The table lists the mean nearest-neighbour distance and density of 14 crystals that contain niobium, calculated with MACE-MPA-0 in MACE. Mean atomic mass comes from the formula, not from the calculations.

| crystal | mean nearest-neighbour distance (Å) | density (g/cm³) | mean atomic mass (u) |
|---|---|---|---|
| Ta2NbSiC2 (P-3m1) | 2.2846 | 10.6 | 84.49 |
| TaNb2N3 (Cmcm) | 2.2060 | 10.4 | 68.13 |
| Nb2RuWC4 (Pmm2) | 2.2060 | 10.0 | 64.85 |
| HfNbVN3 (I4mm) | 2.1088 | 9.4 | 60.73 |
| ZrTaNb5N7 (Cm) | 2.1763 | 8.8 | 59.63 |
| Nb8Sn (I4/mmm) | 2.8463 | 8.5 | 95.77 |
| TiNbIr2O8 (Cmmm) | 2.0173 | 7.9 | 54.43 |
| Nb3Si (Cu3Au type) | 2.8605 | 7.7 | 76.70 |
| ZrNbVN3 (I4mm) | 2.1056 | 7.0 | 46.18 |
| CsCaHfNbO6 (F-43m) | 2.2209 | 6.3 | 54.04 |
| Ba2NbFeO6 (P4/mmm) | 2.1808 | 6.2 | 51.94 |
| YScNb2O8 (I-4) | 1.9680 | 5.1 | 37.31 |
| MgNb2O6 (Cmmm) | 1.9789 | 4.7 | 34.01 |
| TiNbAl6 (P4/mmm) | 2.7990 | 4.0 | 37.83 |

Broadly, mean atomic mass and density rise together, so a higher mean atomic mass usually means a higher density. Nb8Sn goes against this: its mean atomic mass is higher than that of TaNb2N3 (95.77 u against 68.13 u), yet its density is lower (8.5 g/cm³ against 10.4 g/cm³). Although the atoms of Nb8Sn are heavier, its volume per atom of 18.7 Å³, against 10.8 Å³ for TaNb2N3, makes it the less dense of the two. Of all entries, Ta2NbSiC2 has the highest density, at 10.6 g/cm³, while TiNbAl6 has the lowest, at 4.0 g/cm³. The 3 crystals that contain tantalum average 9.9 g/cm³ in density, the others 7.0 g/cm³.